**Table of maximum atomic spin moments for crystals that contain lithium**

The following table holds results for 10 crystals that contain lithium, namely their maximum atomic spin moments. These were computed with LDA in SIESTA. The calculations start from structures that were relaxed earlier with PBE. The mean atomic mass follows from the formula of each crystal, so it is known before any calculation is run.

```
crystal,structure,max. spin moment of an atom (μB),mean atomic mass (u)
SrLiTiH6,F-43m,0.7,16
LiCrC2O6,R32,2.9,18
LiFeC2O6,R32,4.0,18
Li4FeCo3O8,R-3m,1.0,24
Li4Co3RuO8,R-3m,0.4,27
LiMoP2O8,P2_1/c,0.8,24
LiTiC2O6,R32,0.8,17
Li3Mn2Zn3,P4mm,3.6,41
Li3Co4O4F3,I4/mmm,2.5,27
Li2TaOsO6,R3,1.0,48
```

For these crystals, the mean atomic mass does not follow the maximum atomic spin moment in any clear way. The largest maximum atomic spin moment in the table belongs to LiFeC2O6 (4.0 μB), and the smallest to Li4Co3RuO8 (0.4 μB).

The calculations describe the crystals as given, but they do not establish that all of them can be made. Some have so far existed only on paper.